For 11 crystals that contain oxygen, we calculated the band gaps with AM05, using VASP. The results are collected in the table below. The crystal structures were relaxed beforehand with r2SCAN, a different method from the one used for these values. The mean atomic mass is listed for reference and follows from the formula, not from any calculation.

| crystal | structure | band gap (eV) | mean atomic mass (u) |
|---|---|---|---|
| HfO2 | rutile | 3.90 | 70.16 |
| Ba2SrCaZr4O12 | I4/mmm | 3.21 | 47.96 |
| HfGeO4 | P-3m1 | 2.46 | 52.52 |
| HfWO5 | C2 | 2.38 | 63.19 |
| ZrTiPb2O6 | Pmm2 | 2.29 | 64.95 |
| Zr2SiGeO8 | Imm2 | 2.03 | 34.26 |
| CaSn2PbO6 | P4/mmm | 1.65 | 58.07 |
| BaCaSn2O6 | P4/mmm | 1.22 | 51.08 |
| WO3 | ReO3 type | 0.46 | 57.96 |
| La2AlBiO6 | P4/mmm | 0.00 | 60.98 |
| HfTiW2O8 | Pmmm | 0.00 | 60.17 |

For the 3 entries that contain tungsten, the band gap averages 0.95 eV. The remaining entries average 2.09 eV. We see no clear connection between the band gap and the mean atomic mass among these crystals.